Distance to the site's neighbours and change in volume per atom of point defects in crystals that contain hafnium

The following table gives calculated values for the distance to the site's neighbours and change in volume per atom of 14 point defects in crystals that contain hafnium. All values come from PET-OMAD-S calculations performed in UPET.

```
crystal     crystal structure                                              defect  mean distance to neighbours (Å)  change in volume (%)
ZrHfCu2Si4               P4mm                          Ga-doped, cell of 32 atoms                           2.4754                   0.4
HfTa4C5                  R-3m                          Ti-doped, cell of 40 atoms                           2.2263                  -0.9
HfN                 rock salt                          Pt-doped, cell of 32 atoms                           2.4152                   1.6
HfC                    I4/mmm        25% N, +1% biaxial strain in the (001) plane                           2.3146                  -0.8
HfWO4                    Cmmm                          In-doped, cell of 24 atoms                           2.1848                   1.8
Hf4CN3                   C2/m                                              25% Zr                           2.2930                   0.9
HfGeO4                   Cmmm    12.5% F, −0.8% biaxial strain in the (010) plane                           2.1269                  -0.2
ZrHf2C2N                 P3m1  12.5% Sn, +2.4% biaxial strain in the (0001) plane                           2.3783                   0.3
Hf                        hcp                          Ta-doped, cell of 36 atoms                           3.0916                  -0.6
Zr2HfTiSi4                 Pm                                              25% Nb                           2.6609                  -1.9
Hf3Nb2C5                 R-3m                                            11.1% Sc                           2.2981                  -0.1
Hf2InN               P6_3/mmc                          Zr-doped, cell of 32 atoms                           2.2848                   0.2
ZrHfTi2Si8               Amm2                          As-doped, cell of 36 atoms                           2.6619                   0.6
HfWN2                   P-6m2                                             5.56% O                           2.2572                   0.2
```

Knowing the change in volume per atom of a crystal in the table gives little indication of its distance to the site's neighbours. Of all the entries, In-doped HfWO4 shows the largest change in volume per atom (1.8 %) and Zr2HfTiSi4 with 25% Nb the smallest (-1.9 %).